Listed below are 6 sheets that contain oxygen together with their effective electron mass and electron affinity. Each value comes from a calculation with optB88-vdW in CP2K 2026.2.

| crystal | form | electron mass (mₑ) | electron affinity (eV) |
|---|---|---|---|
| SnO2 | single layer | 0.33 | 6.52 |
| Ti2CO2 | 2 layers | 0.48 | 5.95 |
| WMoO4 | single layer | 0.43 | 5.78 |
| PtO2 | single layer | 1.45 | 5.75 |
| HfO2 | single layer | 1.61 | 3.20 |
| CdH2O2 | 4 layers | 0.28 | 2.71 |

There is no clear connection between the electron affinity and the effective electron mass of these crystals. Although WMoO4 and PtO2 share almost the same electron affinity (5.78 eV against 5.75 eV), the effective electron mass of WMoO4 is 0.43 mₑ and that of PtO2 is 1.45 mₑ. At the upper end of the effective electron mass values is HfO2, with 1.61 mₑ. At the lower end is CdH2O2, with 0.28 mₑ.